Calculated with PBE in GPAW: net spin moment per atom, density of states near the Fermi level and degree of spin polarisation near the Fermi level of 10 crystals that contain ruthenium. These calculations used structures already relaxed with PBEsol. Mean atomic mass is a property of the formula, not a result of these runs.

| crystal | net moment per atom (μB) | mean atomic mass (u) | DOS within 0.2 eV of the Fermi level (states/eV per atom) | degree of spin polarisation (%) |
|---|---|---|---|---|
| CrAlRu2 (Heusler) | 0.266 | 70 | 0.813 | 85.95 |
| CaZrRu2O6 (R32) | 0.157 | 43 | 0.610 | 32.73 |
| CoRu3 (Immm) | 0.299 | 91 | 1.387 | 21.31 |
| Ru4SiGe (P-6m2) | 0.066 | 84 | 1.437 | 7.28 |
| La2AlRuO6 (I4/m) | 0.099 | 50 | 0.431 | 88.74 |
| CoNiRu (I4mm) | 0.421 | 73 | 1.410 | 3.85 |
| La2GaRuO6 (P4/mmm) | 0.067 | 54 | 0.306 | 25.27 |
| NbRuO4 (Cmmm) | 0.057 | 43 | 0.673 | 20.13 |
| Mn3Ru3Sn2 (P4mm) | 1.047 | 88 | 0.977 | 10.52 |
| Fe2RuPb (Heusler) | 1.451 | 105 | 1.165 | 49.84 |

Mean atomic mass and net spin moment per atom tend to rise together. A higher mean atomic mass usually comes with a larger net spin moment per atom. The tendency does not always hold. For Ru4SiGe, the mean atomic mass is higher than for CaZrRu2O6 (84 u against 43 u), and still its net spin moment per atom is smaller (0.066 μB against 0.157 μB). Averaged over the 4 crystals that contain oxygen, the net spin moment per atom comes to 0.095 μB. Over the others it comes to 0.592 μB. Fe2RuPb has the largest net spin moment per atom in the table, 1.451 μB. NbRuO4 has the smallest, 0.057 μB.

Such calculations leave open whether all of these crystals can be made. Some of them exist only on paper.